## Results for crystals of space group I4mm that contain tin: minimum optical phonon frequency, lattice parameter a and elastic constant C12

The table below lists the minimum optical phonon frequency, lattice parameter a and elastic constant C12 of 6 crystals of space group I4mm that contain tin. All values were calculated with MACE-MPA-0 in MACE.

| crystal | min. optical phonon at Γ (cm⁻¹) | a (Å) | C12 (GPa) |
|---|---|---|---|
| Ca4SnAs | 66.09 | 4.6783 | 25 |
| LaInRh2Sn | 52.43 | 4.5909 | 49 |
| Ba3HfSnO7 | 63.07 | 4.2048 | 62 |
| Sr3HfSnO7 | 42.05 | 4.1205 | 55 |
| CuSnO2 | 133.24 | 3.8772 | 104 |
| NiCuSn | 131.41 | 3.3459 | 105 |

The lattice parameter a and the elastic constant C12 broadly run in opposite directions. Ba3HfSnO7 and Sr3HfSnO7 form an exception. The lattice parameter a of Ba3HfSnO7 (4.2048 Å) is larger than that of Sr3HfSnO7 (4.1205 Å). Even so, the elastic constant C12 of Ba3HfSnO7 (62 GPa) is higher than that of Sr3HfSnO7 (55 GPa).